Maximum zone-centre phonon frequency without LO shift and longitudinal speed of sound across a set of crystals of space group P4/mmm

For 10 crystals of space group P4/mmm, the table gives the maximum zone-centre phonon frequency without LO shift and longitudinal speed of sound obtained from PBE calculations in CP2K 2026.2.

```
crystal,"max. phonon at Γ, no LO shift (cm⁻¹)",longitudinal speed of sound (km/s)
YScN2,512.95,8.3
Li2AlPb,339.89,3.3
LaPt2Sn,139.56,3.3
HfTiN2,539.65,7.1
FeSi2,542.15,8.4
Al2CuRh,351.08,5.9
LaSc2S4I,299.84,4.7
HfGeN2,411.54,5.6
HfRu2Ge,226.58,4.9
ZrTaC2,631.11,7.3
```

The highest maximum zone-centre phonon frequency without LO shift in the table belongs to ZrTaC2 (631.11 cm⁻¹), the lowest to LaPt2Sn (139.56 cm⁻¹). Taken over the whole table, a higher longitudinal speed of sound is mostly found together with a higher maximum zone-centre phonon frequency without LO shift. Compare Li2AlPb and HfRu2Ge. Although the maximum zone-centre phonon frequency without LO shift of Li2AlPb is higher (339.89 cm⁻¹ against 226.58 cm⁻¹), its longitudinal speed of sound (3.3 km/s) is lower than the 4.9 km/s of HfRu2Ge.